The table below lists 9 crystals that contain nitrogen with their density of states near the Fermi level and mean nearest-neighbour distance. All values were calculated with revPBE in GPAW.

| crystal | structure | DOS within 0.2 eV of the Fermi level (states/eV per atom) | mean nearest-neighbour distance (Å) |
|---|---|---|---|
| TaMoN | P3m1 | 0.655 | 2.1506 |
| TaVN | P3m1 | 0.510 | 2.0875 |
| TiTaN2 | P4/mmm | 0.444 | 2.1746 |
| HfTiN2 | P4/mmm | 0.436 | 2.2179 |
| ZrN | rock salt | 0.344 | 2.3005 |
| Ti2CN | P4/mmm | 0.326 | 2.1560 |
| Zr4CN3 | Pm-3m | 0.301 | 2.3150 |
| Hf4CN3 | Pm-3m | 0.268 | 2.2971 |
| HfN | NiAs type | 0.268 | 2.2874 |

Although TaMoN and Ti2CN are close in mean nearest-neighbour distance, at 2.1506 Å and 2.1560 Å, their density of states near the Fermi level is quite different (0.655 states/eV per atom and 0.326 states/eV per atom). The mean nearest-neighbour distance and the density of states near the Fermi level tend to move in opposite directions: where the mean nearest-neighbour distance is larger, the density of states near the Fermi level is usually lower. HfTiN2 and Ti2CN go against this tendency. With a mean nearest-neighbour distance of 2.2179 Å, HfTiN2 is above Ti2CN (2.1560 Å), while the density of states near the Fermi level of HfTiN2, 0.436 states/eV per atom, is higher than that of Ti2CN, 0.326 states/eV per atom. The 3 crystals that contain tantalum have a mean density of states near the Fermi level of 0.536 states/eV per atom, while the others average 0.324 states/eV per atom.